**Computed values of band gap, formation energy, density and mean nearest-neighbour distance for crystals of three elements**

We start with 13 crystals of three elements. Their band gap, formation energy, density and mean nearest-neighbour distance were calculated with PBE+D4 in CP2K, and the table shows the results. Band gaps calculated with PBE+D4 are usually smaller than measured ones.

```
crystal           band gap (eV)  formation energy (eV/atom)  density (g/cm³)  mean nearest-neighbour distance (Å)
Lu4Bi3P (Pm-3m)             0.0                      −0.856            10.29                                3.014
LiMg2Ag3 (P-3m1)            0.0                      −0.164             6.02                                2.805
In3SbP2 (I-4m2)             0.0                      −0.119             5.09                                2.622
InTlP2 (R3m)                0.0                      −0.006             5.91                                2.575
Mg5ZnS6 (Cmmm)              1.3                      −1.447             3.02                                2.575
In3AsP2 (Imm2)              0.2                      −0.193             4.98                                2.572
MgZnSe2 (Cm)                1.7                      −0.920             4.15                                2.495
Al3SbP2 (P3m1)              0.3                      −0.362             3.19                                2.407
GaBAs2 (R3m)                0.3                       0.055             5.27                                2.179
CaCuO2 (P4/mmm)             0.0                      −1.806             4.71                                2.080
MgZn2O3 (I-4m2)             1.4                      −1.853             4.62                                1.989
BiAsO4 (P2_1/c)             3.1                      −1.171             6.98                                1.837
In2SiO5 (Pnma)              2.0                      −1.986             5.11                                1.801
```

A larger mean nearest-neighbour distance and a smaller band gap tend to go together in these crystals, even if not every crystal fits the pattern. Not every pair follows this pattern. Compare Mg5ZnS6 and CaCuO2: Mg5ZnS6 has the larger mean nearest-neighbour distance, 2.575 Å to 2.080 Å, and still its band gap, 1.3 eV, is larger than the 0.0 eV of CaCuO2. If we separate out the 4 crystals that contain oxygen, their band gap averages 1.6 eV, against 0.4 eV for the others. Compare In3SbP2 and Mg5ZnS6. Their mean nearest-neighbour distance is very similar, 2.622 Å against 2.575 Å, while the band gap is 0.0 eV for In3SbP2 and 1.3 eV for Mg5ZnS6.